# Results for crystals of 5 elements (bulk modulus and mean nearest-neighbour distance)

Here are 21 crystals of 5 elements. For each I give the bulk modulus and mean nearest-neighbour distance as I calculated them at the Stillinger-Weber level with LAMMPS.

| crystal | bulk modulus (GPa) | mean nearest-neighbour distance (Å) |
|---|---|---|
| Zn4Cd4TeSe3S4 (Pm) | 69.04 | 2.4588 |
| Zn3Cd3TeSe3S2 (Cm) | 65.72 | 2.4852 |
| Zn3Cd3Te2Se3S (Cm) | 61.91 | 2.5064 |
| Zn2Cd2TeSe2S (P3) | 64.44 | 2.4952 |
| Zn2CdHgSeS3 (Pm) | 71.93 | 2.4223 |
| Zn2Cd2TeSe2S (P2) | 62.44 | 2.4931 |
| Zn3Hg2TeSe2S2 (Pm) | 65.83 | 2.4615 |
| Zn2CdHgTe2Se2 (Pm) | 53.83 | 2.5484 |
| Zn2CdHgSe3S (Pm) | 65.71 | 2.4709 |
| Zn3Cd3Te2Se2S2 (Pm) | 64.12 | 2.4889 |
| ZnCd3Te2SeS (Pm) | 52.05 | 2.5629 |
| Zn4Hg4Te3SeS4 (P3m1) | 67.70 | 2.4608 |
| Cd3Hg3Te3SeS2 (Cm) | 49.72 | 2.6151 |
| Zn4Cd6TeSe3S6 (P1) | 67.45 | 2.4564 |
| ZnCd4HgSe5S (P1) | 56.71 | 2.5312 |
| Cd2Hg2Te2SeS (Pmm2) | 48.07 | 2.6340 |
| ZnCd7TeSe3S4 (Pm) | 58.47 | 2.5262 |
| ZnCd2HgSe2S2 (Pm) | 64.41 | 2.4909 |
| ZnCd2HgSe3S (Pm) | 59.07 | 2.4980 |
| Zn8Cd2Te3Se4S3 (Pm) | 72.03 | 2.4602 |
| Zn8Hg2Te4SeS5 (R3m) | 89.70 | 2.4615 |

The spread in mean nearest-neighbour distance is set by Cd2Hg2Te2SeS, at 2.6340 Å, and Zn2CdHgSeS3, at 2.4223 Å. Where the bulk modulus is higher, the mean nearest-neighbour distance is mostly smaller. One case that goes against this is Zn8Hg2Te4SeS5 and Zn4Cd6TeSe3S6: Zn8Hg2Te4SeS5 has the higher bulk modulus of the two (89.70 GPa against 67.45 GPa), yet its mean nearest-neighbour distance of 2.4615 Å is larger than the 2.4564 Å of Zn4Cd6TeSe3S6. These results don't show which of the crystals can be made. Some of them exist only on paper.